### Results for crystals that contain indium: band gap and basal-plane lattice thermal conductivity at 300 K

For 20 crystals that contain indium, the band gap and basal-plane lattice thermal conductivity at 300 K were calculated with PBEsol, using the unnamed code, and are collected in the following table.

```
crystal	structure	band gap (eV)	basal-plane lattice thermal conductivity at 300 K (W/(m K))
AlInO3	R32	2.492	9
Al5InP6	P3m1	1.269	42
Ga5In3Sb8	I-4m2	0.000	11
AlGaIn4As6	P3m1	0.000	14
In6As5P	P3m1	0.000	20
Sc2AlIn2N5	R3m	1.737	8
ScInO3	R32	2.869	10
AlIn4As2P3	R3m	0.348	18
Al2In3Sb5	R3m	0.161	11
ZnIn2Te4	I-4	0.870	2
In2BiAs	I-42d	0.000	4
AlIn2SbP2	P3m1	0.185	31
AlGaInAs3	P3m1	0.169	19
Al2GaInP4	P-4m2	1.465	34
AlIn5Sb3As3	P3m1	0.000	8
InN	wurtzite	0.000	117
Al3Ga2InSb6	P3m1	0.000	15
Ga5InN6	P3m1	0.792	110
ScIn5N6	P3m1	0.294	72
GaIn2Sb3	I-4m2	0.000	10
```

The basal-plane lattice thermal conductivity at 300 K is highest for InN (117 W/(m K)) and lowest for ZnIn2Te4 (2 W/(m K)). No clear relation between the band gap and the basal-plane lattice thermal conductivity at 300 K can be seen in this table. The mean basal-plane lattice thermal conductivity at 300 K is 77 W/(m K) among the 4 crystals that contain nitrogen and 16 W/(m K) among the others.